# Computed band gap and formation energy across crystals of space group P-31c

Using PBE in SIESTA, the band gap and formation energy were calculated for 7 crystals of space group P-31c, and the results are tabulated below. The mean atomic mass column follows directly from each formula and was not calculated.

| crystal | band gap (eV) | formation energy (eV/atom) | mean atomic mass (u) |
|---|---|---|---|
| CaLiAlF6 | 7.6 | -3.7807 | 21 |
| Cu5HgSbO6 | 0.0 | -0.5872 | 57 |
| LiMgAlF6 | 7.5 | -3.5990 | 19 |
| LiZnAlF6 | 5.8 | -3.2045 | 24 |
| SrLiAlF6 | 7.3 | -3.7965 | 26 |
| Ag5HgSbO6 | 0.0 | -0.4965 | 74 |
| Au5HgSbO6 | 0.0 | -0.2724 | 108 |

Au5HgSbO6 has the highest formation energy (-0.2724 eV/atom), while SrLiAlF6 has the lowest formation energy (-3.7965 eV/atom). On the whole, the band gap falls as the formation energy rises. CaLiAlF6 and SrLiAlF6 run against this: CaLiAlF6 has the higher formation energy (-3.7807 eV/atom against -3.7965 eV/atom), yet its band gap is larger, 7.6 eV against 7.3 eV. Splitting the table, the 3 crystals that contain oxygen give a mean formation energy of -0.4520 eV/atom, and the rest give -3.5952 eV/atom. The formation energy climbs steadily down the group: Cu5HgSbO6 -0.5872 eV/atom, Ag5HgSbO6 -0.4965 eV/atom, Au5HgSbO6 -0.2724 eV/atom. Not all of these crystals need be makeable, as calculations of this kind do not show that, and some exist only on paper.